### Crystals of four elements: computed formation energy and mean nearest-neighbour distance

Below you will find formation energy and mean nearest-neighbour distance of 8 crystals of four elements. The numbers come from SevenNet-0+D3(BJ) calculations run in SevenNet 0.13.0. As usual with this kind of calculation, it is not clear that every crystal here can be made. Some exist only on paper.

| crystal | formation energy (eV/atom) | mean nearest-neighbour distance (Å) |
|---|---|---|
| In2BiSbTe6 (R3m) | -0.2549 | 3.00 |
| CdHgTeS (P3m1) | -0.2821 | 2.62 |
| In8TeSe4S3 (P3m1) | -0.4934 | 2.64 |
| Li3PSe2S2 (Fmm2) | -0.8916 | 2.23 |
| MgZnSiO4 (Cm) | -2.3266 | 1.74 |
| K2TaNbO6 (Fm-3m) | -2.6522 | 2.17 |
| ZrTa2CdO8 (Cm) | -2.6633 | 1.98 |
| Ba3ZrTi2O9 (Cmm2) | -3.2658 | 2.12 |

Sorting by formation energy mostly sorts by mean nearest-neighbour distance as well: crystals with a higher formation energy generally show a larger mean nearest-neighbour distance. The trend breaks for MgZnSiO4 and Ba3ZrTi2O9. With -2.3266 eV/atom against -3.2658 eV/atom, the formation energy of MgZnSiO4 is higher, while its mean nearest-neighbour distance of 1.74 Å is smaller than the 2.12 Å of Ba3ZrTi2O9. For mean nearest-neighbour distance, the range runs from 1.74 Å for MgZnSiO4 up to 3.00 Å for In2BiSbTe6.